# Computed Fermi velocity and net spin moment per atom of crystals that contain aluminium

We calculated the Fermi velocity and net spin moment per atom of 14 crystals that contain aluminium with WC, using FLEUR, and collected the results in the table below. The calculations were carried out on structures relaxed with PBEsol.

\begin{tabular}{lrrr}
\hline
crystal & structure & mean Fermi velocity (×10⁵ m/s) & net moment per atom (μB) \\
\hline
AlCoCu2 & P4mm & 3.672 & 0.053 \\
CrAlFe2 & Heusler & 1.171 & 0.000 \\
AlFe & CsCl type & 3.202 & 0.337 \\
MnAlNiIr & Pmmm & 4.147 & 1.080 \\
AlFeCo2 & Heusler & 6.076 & 1.236 \\
AlCoRh & P3m1 & 2.956 & 0.336 \\
AlCoNiRu & F-43m & 1.911 & 0.442 \\
AlFeNiIr & Pmmm & 2.814 & 0.863 \\
VAlCo2 & Heusler & 2.399 & 0.498 \\
TaMn2Al & Heusler & 2.297 & 0.495 \\
AlRhRu & Pmmm & 3.004 & 0.140 \\
AlCoCuIr & I-4m2 & 2.541 & 0.405 \\
AlCo & P3m1 & 2.435 & 0.559 \\
Al2CoCu & P4/mmm & 4.637 & 0.060 \\
\hline
\end{tabular}

No clear relation between the Fermi velocity and the net spin moment per atom was found in this table.